I ran rVV10 calculations in VASP on 6 crystals of four elements to get their mean nearest-neighbour distance, Poisson's ratio and Young's modulus. The table gives the results.

```
crystal	structure	mean nearest-neighbour distance (Å)	Poisson's ratio	Young's modulus (GPa)
As2TeH4C	P2_1/c	1.628	0.330	8.89
Ge4TeSe2S	Pm	2.589	0.290	34.73
PbSb2Te2S2	R-3m	3.006	0.265	54.67
Mg2AsPSe6	R3	2.401	0.258	42.10
WMoSe2S2	P-6m2	2.508	0.239	86.10
WMoSe2S2	P3m1	2.509	0.238	86.51
```

On the whole, the Young's modulus is lower where the Poisson's ratio is higher. An exception I find is PbSb2Te2S2, whose Poisson's ratio (0.265) is higher than that of Mg2AsPSe6 (0.258) while its Young's modulus (54.67 GPa) is higher than that of Mg2AsPSe6 (42.10 GPa). The 3 crystals that contain tellurium have a mean Poisson's ratio of 0.295, the others one of 0.245. The Poisson's ratio ranges from 0.238 for WMoSe2S2 (P3m1) to 0.330 for As2TeH4C.